What we had here were 10 crystals of space group I-42d, and for each of them we calculated the maximum zone-centre phonon frequency without LO shift and mean nearest-neighbour distance with PBEsol, using the unnamed code.

| crystal | max. phonon at Γ, no LO shift (cm⁻¹) | mean nearest-neighbour distance (Å) |
|---|---|---|
| ZnGeP2 | 386.43 | 2.3362 |
| LiGaS2 | 380.50 | 2.3126 |
| LiAlSe2 | 375.23 | 2.4302 |
| MgSnP2 | 359.09 | 2.5215 |
| ZnSnP2 | 350.10 | 2.4000 |
| AlAuSe2 | 343.62 | 2.4538 |
| ZnPbP2 | 334.36 | 2.4237 |
| InAuS2 | 305.00 | 2.4791 |
| GeSnAs2 | 247.92 | 2.5548 |
| CaLa2Se4 | 184.14 | 2.9837 |

Crystals whose mean nearest-neighbour distance was larger usually had a maximum zone-centre phonon frequency without LO shift that was lower, with some exceptions. MgSnP2 and ZnPbP2 were among the cases that broke the trend. With 2.5215 Å, MgSnP2 had a mean nearest-neighbour distance that was larger than the 2.4237 Å of ZnPbP2, and still its maximum zone-centre phonon frequency without LO shift of 359.09 cm⁻¹ was higher than the 334.36 cm⁻¹ of ZnPbP2. Looking down the mean nearest-neighbour distance column, CaLa2Se4 came out on top with 2.9837 Å, while LiGaS2 was at the other end with 2.3126 Å.